## Minimum direct gap, effective hole mass and effective electron mass of crystals that contain scandium

For 9 crystals that contain scandium, we calculated the minimum direct gap, effective hole mass and effective electron mass with LDA (VWN) in FLEUR, and the results are collected in the table below. All calculations were performed on structures relaxed beforehand with r2SCAN. Unlike the other columns, the mean atomic mass is obtained from the formula rather than from the calculations.

| crystal | minimum direct gap (eV) | hole mass (mₑ) | electron mass (mₑ) | mean atomic mass (u) |
|---|---|---|---|---|
| LaLuYScO6 (R3) | 3.810 | 1.31 | 0.571 | 54.4 |
| Y6ScInN8 (R-3m) | 0.789 | 0.63 | 0.275 | 50.3 |
| Y2ScInN4 (Cm) | 1.249 | 0.60 | 0.368 | 49.2 |
| ScInN2 (P4/nmm) | 0.522 | 0.49 | 0.297 | 46.9 |
| Sc3In2N5 (Immm) | 0.978 | 0.54 | 0.299 | 43.5 |
| YScGaN3 (Imm2) | 1.511 | 0.46 | 0.349 | 40.9 |
| Sc4InN5 (R-3m) | 1.294 | 0.39 | 0.370 | 36.5 |
| Sc2GaN3 (I4/mmm) | 0.394 | 0.34 | 0.238 | 33.6 |
| KScTi2O6 (Fm-3m) | 1.139 | 1.12 | 0.539 | 27.6 |

With few exceptions, the minimum direct gap is larger where the effective electron mass is larger. Exceptions do occur. KScTi2O6 has a larger effective electron mass than YScGaN3 (0.539 mₑ against 0.349 mₑ), yet its minimum direct gap is smaller (1.139 eV against 1.511 eV).

Of all entries, LaLuYScO6 has the largest minimum direct gap (3.810 eV) and Sc2GaN3 the smallest (0.394 eV). A mean minimum direct gap of 1.840 eV is found for the 4 crystals that contain yttrium, and one of 0.865 eV for all others.